The lattice parameter c and net spin moment per atom of 17 crystals of space group P-6 that contain arsenic were calculated with PBE, using VASP 6.6.1, and are collected in the table.

| crystal | c (Å) | net moment per atom (μB) |
|---|---|---|
| Zr2Mn12As7 | 3.58 | 1.3 |
| Mn3Co3As2P | 3.55 | 1.0 |
| Fe6AsP2 | 3.40 | 1.0 |
| Fe3Pt3Sb2As | 2.99 | 0.9 |
| Lu2Co12As7 | 3.69 | 0.3 |
| Mn3Ni6Pd5As7 | 3.62 | 0.2 |
| Sc2Cr3Co9As7 | 3.67 | 0.2 |
| Li5Co9As7 | 3.72 | 0.0 |
| Cr12AsP6 | 3.42 | 0.0 |
| Na5Ni9As7 | 3.97 | 0.0 |
| Li5Ni9As7 | 3.80 | 0.0 |
| La2Ni3Cu9As7 | 4.04 | 0.0 |
| Ca2Ni12As7 | 3.83 | 0.0 |
| Y2Ni12As7 | 3.85 | 0.0 |
| La2Ni12As7 | 3.93 | 0.0 |
| Ca5Ni9As7 | 3.96 | 0.0 |
| Li2Ni12As7 | 3.69 | 0.0 |

Of all the entries, La2Ni3Cu9As7 has the largest lattice parameter c, at 4.04 Å. The smallest is that of Fe3Pt3Sb2As, at 2.99 Å. Crystals with a larger lattice parameter c mostly have a smaller net spin moment per atom. The tendency does not hold for Lu2Co12As7 and Cr12AsP6. Although Lu2Co12As7 has the larger lattice parameter c of the two (3.69 Å, 3.42 Å), its net spin moment per atom of 0.3 μB is larger than the 0.0 μB of Cr12AsP6. The lattice parameter c hardly differs between Zr2Mn12As7 and Mn3Ni6Pd5As7 (3.58 Å, 3.62 Å), while the net spin moment per atom does: 1.3 μB against 0.2 μB. The 9 crystals that contain nickel have a mean lattice parameter c of 3.85 Å. The others average 3.50 Å.